In SevenNet 0.13.0, with SevenNet-0, the density and volume per atom were calculated for 10 crystals of three elements, and the table reports the results. Unlike the other columns, the mean atomic mass comes from the formula rather than from the calculations.

| crystal | structure | density (g/cm³) | mean atomic mass (u) | volume per atom (Å³) |
|---|---|---|---|---|
| Hg5Te3Se2 | C2 | 7.4 | 154 | 34.6 |
| LaGaIn | P-6m2 | 6.7 | 108 | 26.9 |
| W2Si3Ge | C2/m | 10.3 | 87 | 14.1 |
| GaIn2As3 | I-4m2 | 5.2 | 87 | 27.6 |
| Ta2Co21B6 | Fm-3m | 9.6 | 57 | 10.0 |
| Ce2ZrO6 | P-3m1 | 6.7 | 52 | 12.8 |
| Sc3InN4 | Pm-3m | 5.3 | 38 | 11.9 |
| RbAlO2 | Pna2_1 | 3.7 | 36 | 16.2 |
| LiMg14Hf | Amm2 | 2.4 | 33 | 22.4 |
| Na3BS3 | C2/c | 2.0 | 25 | 21.2 |

In general, a higher mean atomic mass goes with a higher density in this table. Compare LaGaIn and Ta2Co21B6. Although the mean atomic mass of LaGaIn is higher (108 u against 57 u), its density (6.7 g/cm³) is lower than the 9.6 g/cm³ of Ta2Co21B6. In spite of the heavier atoms of LaGaIn, each one takes up 26.9 Å³ against 10.0 Å³ in Ta2Co21B6, and this makes LaGaIn the less dense crystal. A further case runs counter to this pattern. Of the two, GaIn2As3 has the higher mean atomic mass (87 u, against 52 u for Ce2ZrO6), and still its density is lower, with 5.2 g/cm³ compared with 6.7 g/cm³. Compared with Ce2ZrO6, GaIn2As3 has heavier atoms but a lower density, since they take up more room (27.6 Å³ against 12.8 Å³ per atom).